### Formation energy, Fermi velocity and density of states near the Fermi level of crystals of space group Amm2: calculated values

In the table that follows, 7 crystals of space group Amm2 are listed together with their formation energy, Fermi velocity and density of states near the Fermi level. These values were not measured but calculated, with rev-vdW-DF2 in Quantum ESPRESSO 7.5. The column with the mean atomic mass did not come from the calculations but from the formulas.

```
crystal  mean atomic mass (u)  formation energy (eV/atom)  mean Fermi velocity (×10⁵ m/s)  DOS within 0.2 eV of the Fermi level (states/eV per atom)
Au2ICl                    139                       -0.01                             4.8                                                        0.2
HgSnTeS                   120                       -0.22                             7.0                                                        0.3
HgPbS2                    118                       -0.28                             3.8                                                        0.3
SnPbPF                     94                       -0.66                             4.8                                                        0.2
ZnCdSeS                    72                       -0.39                             4.0                                                        0.2
ZnGeSeS                    62                       -0.27                             4.7                                                        0.3
Zn2SeS                     60                       -0.43                             3.6                                                        0.2
```

The highest Fermi velocity in the table was that of HgSnTeS, 7.0 ×10⁵ m/s, and the lowest was that of Zn2SeS, 3.6 ×10⁵ m/s. Where the Fermi velocity was higher, the mean atomic mass was mostly higher too. An exception was found in ZnGeSeS and HgPbS2. Although the Fermi velocity was higher for ZnGeSeS (4.7 ×10⁵ m/s) than for HgPbS2 (3.8 ×10⁵ m/s), the mean atomic mass of ZnGeSeS was lower: 62 u against 118 u. Splitting the table into the 3 crystals that contain selenium and the rest gave mean values of the Fermi velocity of 4.1 ×10⁵ m/s and 5.1 ×10⁵ m/s, respectively.